For 10 point defects in crystals that contain magnesium, the defect formation energy and outward shift of the neighbours were calculated in SevenNet at the SevenNet-l3i5 level and are listed below.

```
crystal     crystal structure                                                                      defect  defect formation energy (eV)  mean outward shift of neighbours (Å)
Li4Mg2SiSn               Cmm2                                  Li vacancy (site 1 of 5), cell of 31 atoms                        -0.116                                 -0.34
Mg4TeSeS2                P3m1                                         Se-on-Te antisite, cell of 32 atoms                        -0.915                                 -0.14
ScAlMgO4                  R3m                         O vacancy (next to 1 Mg and 3 Sc), cell of 27 atoms                         7.319                                 -0.03
MgSc7                   P-6m2                                  Sc vacancy (site 3 of 3), cell of 23 atoms                         1.802                                 -0.01
MgZn2O3                  Imm2  Zn-on-Mg antisite, +1% biaxial strain in the (100) plane, cell of 30 atoms                         2.340                                  0.02
MgCu2             cubic Laves                                         Mg-on-Cu antisite, cell of 24 atoms                         0.634                                  0.03
MgAu                CsCl type                                         Au-on-Mg antisite, cell of 32 atoms                         2.125                                  0.05
MgO                      R-3m       Mg vacancy, −2.4% biaxial strain in the (111) plane, cell of 31 atoms                         7.954                                  0.07
Mg5ZnO6                  Cmmm                                  Mg vacancy (site 1 of 3), cell of 23 atoms                         7.400                                  0.12
MgZnTeSe                 P3m1                                                Te vacancy, cell of 35 atoms                         2.410                                  0.18
```

As a general tendency, a larger outward shift of the neighbours goes with a higher defect formation energy in this table. One exception: the Mg-on-Cu antisite in MgCu2 has the larger outward shift of the neighbours (0.03 Å against -0.03 Å for the O vacancy in ScAlMgO4), yet its defect formation energy (0.634 eV) is lower than that of the O vacancy in ScAlMgO4 (7.319 eV). Splitting the table, the 4 crystals that contain oxygen average 6.253 eV in defect formation energy, while the remaining ones average 0.990 eV.

All defects are taken as neutral. Their energies refer to atoms exchanged with the pure elements.